**Computed Young's modulus, bulk modulus and mean nearest-neighbour distance for crystals of two elements**

Calculations with revPBE+D3 in SIESTA 5.4.2 provided the Young's modulus, bulk modulus and mean nearest-neighbour distance of the 6 crystals of two elements listed here.

| crystal | structure | Young's modulus (GPa) | bulk modulus (GPa) | mean nearest-neighbour distance (Å) |
|---|---|---|---|---|
| CaCl2 | fluorite | 37.20 | 41 | 2.92 |
| InTe | P-6m2 | 41.51 | 33 | 2.83 |
| InSe | P-6m2 | 42.37 | 34 | 2.69 |
| Sb2S3 | R-3m | 61.92 | 36 | 2.75 |
| HgF2 | fluorite | 74.57 | 119 | 2.41 |
| MgF2 | Pbcn | 111.34 | 88 | 2.00 |

The highest Young's modulus belongs to MgF2 (111.34 GPa). The lowest belongs to CaCl2 (37.20 GPa). In general, the Young's modulus is lower where the mean nearest-neighbour distance is larger. Sb2S3 and InSe run against this tendency. The mean nearest-neighbour distance is 2.75 Å for Sb2S3 and 2.69 Å for InSe, but the Young's modulus of Sb2S3, 61.92 GPa, is higher than that of InSe, 42.37 GPa.